In this section we look at 8 crystals of space group Cmcm, whose heat capacity at 300 K, formation energy and Grüneisen parameter were calculated with PBEsol in VASP and are given in the table below.

```
crystal  isobaric heat capacity at 300 K (J/(K·mol of atoms))  formation energy (eV/atom)  Grüneisen parameter at 300 K
VAlO4                                                   17.20                     −2.6932                          0.71
CaSO4                                                   16.95                     −2.3351                          1.15
CdSO4                                                   17.09                     −1.4538                          0.54
NbB                                                     18.45                     −0.8528                          1.46
InBr                                                    26.64                     −0.7330                          2.07
TiSi2                                                   21.45                     −0.6720                          1.44
HfNi                                                    24.61                     −0.5276                          1.58
K2AuP                                                   25.06                     −0.4729                          1.56
```

The formation energy ranges from −2.6932 eV/atom for VAlO4 up to −0.4729 eV/atom for K2AuP. On the whole, crystals with a higher heat capacity at 300 K also tend to have a higher formation energy, although the trend is not without exceptions. The tendency does not hold for InBr and HfNi. With a higher heat capacity at 300 K (26.64 J/(K·mol of atoms) against 24.61 J/(K·mol of atoms)), InBr still has a lower formation energy (−0.7330 eV/atom against −0.5276 eV/atom).